A table of Fermi velocity and density of states near the Fermi level for crystals of four elements

For 16 crystals of four elements, the Fermi velocity and density of states near the Fermi level were calculated with PBEsol in CP2K, and the table gathers the results. All geometries had first been relaxed with PBE, a different method from the one used here. Unlike the other columns, the mean atomic mass comes straight from the formula rather than from the calculations.

| crystal | mean Fermi velocity (×10⁵ m/s) | DOS within 0.2 eV of the Fermi level (states/eV per atom) | mean atomic mass (u) |
|---|---|---|---|
| MnFeNiPd (Pmmm) | 3.31 | 1.0 | 69.0 |
| ZrNbSiC (R3m) | 3.49 | 0.7 | 56.1 |
| TiWCN (Pmm2) | 2.51 | 0.6 | 64.4 |
| ZrNbSiGe (R3m) | 3.63 | 0.6 | 71.2 |
| HfGeSnC (Pmm2) | 4.27 | 0.5 | 95.5 |
| ZnCuSeS (P3m1) | 3.98 | 0.5 | 60.0 |
| ZrNbSiB (R3m) | 3.91 | 0.4 | 55.8 |
| TiNbCN (R3m) | 6.28 | 0.3 | 41.7 |
| ZrNbCN (R3m) | 6.68 | 0.3 | 52.5 |
| HfTiCN (R3m) | 6.51 | 0.3 | 63.1 |
| SnGeSiC (Pmm2) | 8.24 | 0.3 | 57.9 |
| GeSnPbC (Pmm2) | 6.92 | 0.3 | 102.6 |
| CdHgAsF (R3m) | 4.17 | 0.3 | 101.7 |
| LuYBiAs (R3m) | 6.83 | 0.2 | 136.9 |
| CaZrPN (R3m) | 5.52 | 0.2 | 44.1 |
| CaHfPN (R3m) | 5.68 | 0.2 | 65.9 |

Across the table, Fermi velocities run from 2.51 ×10⁵ m/s for TiWCN to 8.24 ×10⁵ m/s for SnGeSiC. Sorting the table by Fermi velocity reveals a broad trend: crystals with a higher Fermi velocity mostly have a lower density of states near the Fermi level. SnGeSiC and CaZrPN do not fit the pattern. The Fermi velocity of SnGeSiC, 8.24 ×10⁵ m/s, is higher than that of CaZrPN, 5.52 ×10⁵ m/s, but its density of states near the Fermi level is higher: 0.3 states/eV per atom versus 0.2 states/eV per atom. Averaged over the 3 crystals that contain tin, the Fermi velocity comes to 6.48 ×10⁵ m/s. For the others it is 4.81 ×10⁵ m/s.